### Minimum direct gap and formation energy in a set of crystals that contain carbon

This table gathers calculated minimum direct gap and formation energy for 18 crystals that contain carbon. The calculations were done in Quantum ESPRESSO with PBEsol. The column with the mean atomic mass needs no calculation, since the formula fixes it.

\begin{tabular}{lrrr}
\hline
crystal & minimum direct gap (eV) & mean atomic mass (u) & formation energy (eV/atom) \\
\hline
AlC2N (P222\_1) & 0.501 & 16.3 & 0.37 \\
ScZnAlC2 (P-4m2) & 0.539 & 32.3 & 0.35 \\
CaAs2C (R-3m) & 0.551 & 50.5 & 0.33 \\
BaP2C (R-3m) & 0.675 & 52.8 & -0.05 \\
VAlC2 (P6\_3mc) & 0.823 & 25.5 & 0.16 \\
HfSi5C6 (P3m1) & 1.086 & 32.6 & -0.15 \\
SiC (Pnnm) & 1.670 & 20.0 & 0.09 \\
Al2CS (R3m) & 1.692 & 24.5 & 0.05 \\
Si3Sn2C5 (R3m) & 2.010 & 38.2 & 0.31 \\
SiSnC2 (R3m) & 2.124 & 42.7 & 0.40 \\
Si3C3N8 (Pm) & 2.244 & 16.6 & -0.26 \\
Si3SnC4 (Cm) & 2.252 & 31.4 & 0.09 \\
Si3C3N8 (P-6) & 2.431 & 16.6 & -0.26 \\
SrSe2C2N2 (C2/c) & 3.244 & 42.5 & -0.30 \\
CaH2CClO3 (C2/m) & 3.634 & 17.2 & -1.76 \\
BaCSNCl (P2\_1/m) & 4.041 & 46.2 & -1.14 \\
BaCO3 (R32) & 4.237 & 39.5 & -2.30 \\
CO2 (P6\_322) & 5.819 & 14.7 & -0.79 \\
\hline
\end{tabular}

Crystals with a higher formation energy mostly have a smaller minimum direct gap. Not every pair fits. SiSnC2 has a formation energy of 0.40 eV/atom and BaP2C one of -0.05 eV/atom, so the formation energy of SiSnC2 is higher, but the minimum direct gap of SiSnC2 is larger: 2.124 eV, compared with 0.675 eV for BaP2C.